This record gives calculated maximum gap near the Fermi level, distance to the site's neighbours and change in volume per atom for 9 point defects in crystals that contain phosphorus. The calculations were run in Quantum ESPRESSO 7.5 with PBE.

```
crystal    crystal structure                      defect  max. gap near the Fermi level (eV)  mean distance to neighbours (Å)  change in volume (%)
AlB2SbP2                P3m1  Ge-doped, cell of 24 atoms                                 0.3                             2.11                -2.770
RbPb2PBr2              P-6m2                      25% Se                                 0.3                             3.23                -1.301
Li2PdP2O7               Imma   N-doped, cell of 24 atoms                                 2.6                             1.60                -2.695
Al2AsP                   R3m  Ga-doped, cell of 32 atoms                                 1.3                             2.47                 0.055
Ga4AsP3                 P3m1  Se-doped, cell of 32 atoms                                 0.9                             2.57                 1.044
GaInP2                  P3m1  Zn-doped, cell of 36 atoms                                 0.5                             2.38                -1.699
Al4Sb3P                P-43m  Te-doped, cell of 32 atoms                                 0.8                             2.76                 0.258
AlP              zinc blende  Zn-doped, cell of 54 atoms                                 1.6                             2.39                -0.055
AlInP2                   R3m  Sn-doped, cell of 52 atoms                                 1.3                             2.56                 0.326
```

The distance to the site's neighbours was largest for RbPb2PBr2 with 25% Se (3.23 Å) and smallest for N-doped Li2PdP2O7 (1.60 Å). As a rule, where the change in volume per atom was larger, the distance to the site's neighbours was larger too. Sn-doped AlInP2 and RbPb2PBr2 with 25% Se went against this trend. Sn-doped AlInP2 had the larger change in volume per atom of the two (0.326 % against -1.301 %), yet its distance to the site's neighbours was smaller: 2.56 Å against 3.23 Å.